### Films that contain gallium compared by band gap and electron affinity

The table lists the band gap and electron affinity of 8 films that contain gallium. All values were calculated with r2SCAN in the unnamed plane-wave code. All calculations start from structures that had been relaxed with PBEsol.

| crystal | crystal structure | film | band gap (eV) | electron affinity (eV) |
|---|---|---|---|---|
| AlGa4P2N3(11-20) | R3m | 6.8 Å | 1.636 | 3.8 |
| Ga5AsP4(11-20) | R3m | 5.8 Å | 0.555 | 5.0 |
| Ga3Sb2As(110) | Cmc2_1 | 12.4 Å | 1.061 | 3.8 |
| AlGaIn2As4(010) | Cm | 4.2 Å | 1.900 | 3.6 |
| GaCuSe2(110) | I-42d | 17.7 Å | 1.071 | 4.1 |
| Sc2GaInN4(010) | P2_1/m | 6.3 Å | 1.044 | 3.2 |
| Ga5InP6(010) | Cm | 11.7 Å | 1.297 | 4.3 |
| Ga2AsP(110) | I-42d | 17.7 Å | 1.202 | 4.1 |

Of all entries, Ga5AsP4(11-20) shows the largest electron affinity (5.0 eV). The smallest electron affinity belongs to Sc2GaInN4(010) (3.2 eV). Knowing the band gap of a crystal in this table says little about its electron affinity. The 4 crystals that contain phosphorus have a mean electron affinity of 4.3 eV. The others have a mean of 3.7 eV.